Here we have calculated the density of states near the Fermi level, distance to the site's neighbours and change in volume per atom for 10 point defects in crystals that contain silicon, using HSE06 as the method and the unnamed code as the program, and collected the results in a table.

| crystal | crystal structure | defect | DOS within 0.4 eV of the Fermi level (states/eV per atom) | mean distance to neighbours (Å) | change in volume (%) |
|---|---|---|---|---|---|
| Nb3Si | Pm-3n | Ga-doped, cell of 32 atoms | 0.863 | 2.887 | 0.585 |
| Zr5Si3 | P6_3/mcm | Nb-doped, cell of 32 atoms | 0.378 | 2.767 | -0.872 |
| BaSi2 | CdI2 type | 11.1% Ta | 0.304 | 2.763 | -4.438 |
| Nb5Si3 | P6_3/mcm | 10% Hf | 0.561 | 2.684 | 1.381 |
| Pt2Si3 | P6_3/mmc | Ga-doped, cell of 40 atoms | 0.231 | 2.674 | 0.359 |
| NiSi | P2_13 | 12.5% Sn | 0.263 | 2.566 | 5.936 |
| Si4GeC2 | R3m | Sn-doped, cell of 42 atoms | 0.152 | 2.447 | 1.063 |
| AlCo2Si2 | P-3m1 | Mn-doped, cell of 30 atoms | 0.295 | 2.447 | 0.567 |
| Nb2Si3C5 | P3m1 | 16.7% Sb | 0.216 | 2.404 | 13.108 |
| Si2Ge9C | P3m1 | P-doped, cell of 36 atoms | 0.111 | 2.388 | 0.021 |

Of all the crystals listed, Ga-doped Nb3Si has the largest distance to the site's neighbours (2.887 Å) and P-doped Si2Ge9C the smallest (2.388 Å). As a rule of thumb for this table, a larger distance to the site's neighbours mostly comes with a higher density of states near the Fermi level, even if not every pair of crystals follows it. The comparison of Ga-doped Pt2Si3 with Mn-doped AlCo2Si2 goes against the trend. Although Ga-doped Pt2Si3 has the larger distance to the site's neighbours of the two, 2.674 Å rather than 2.447 Å, its density of states near the Fermi level is lower: 0.231 states/eV per atom against 0.295 states/eV per atom. If we separate the crystals that contain carbon from the others, we find a mean distance to the site's neighbours of 2.413 Å for these 3 and 2.684 Å for the remaining ones.